**Crystals with the zinc-blende structure: density, density of states near the Fermi level and lattice parameter a**

I ran AM05 calculations in SIESTA for 6 crystals with the zinc-blende structure. The table gives their density, density of states near the Fermi level and lattice parameter a. The mean atomic mass is simply taken from the composition.

| crystal | mean atomic mass (u) | density (g/cm³) | DOS within 0.2 eV of the Fermi level (states/eV per atom) | a (Å) |
|---|---|---|---|---|
| NiSe | 68.83 | 6.2 | 1.03 | 5.296 |
| MnSe | 66.95 | 4.4 | 0.25 | 5.865 |
| GaBi | 139.35 | 7.1 | 0.09 | 6.386 |
| GePb | 139.91 | 7.1 | 0.17 | 6.386 |
| BiSb | 165.37 | 6.1 | 0.46 | 7.103 |
| TaGe | 126.79 | 8.7 | 0.82 | 5.775 |

For lattice parameter a, BiSb is at the top with 7.103 Å. NiSe is at the bottom with 5.296 Å. Crystals with a larger lattice parameter a mostly have a higher mean atomic mass as well. It is a tendency, not a strict rule. MnSe is one case that doesn't fit. Its lattice parameter a of 5.865 Å is larger than the 5.296 Å of NiSe. Its mean atomic mass of 66.95 u is lower than the 68.83 u of NiSe.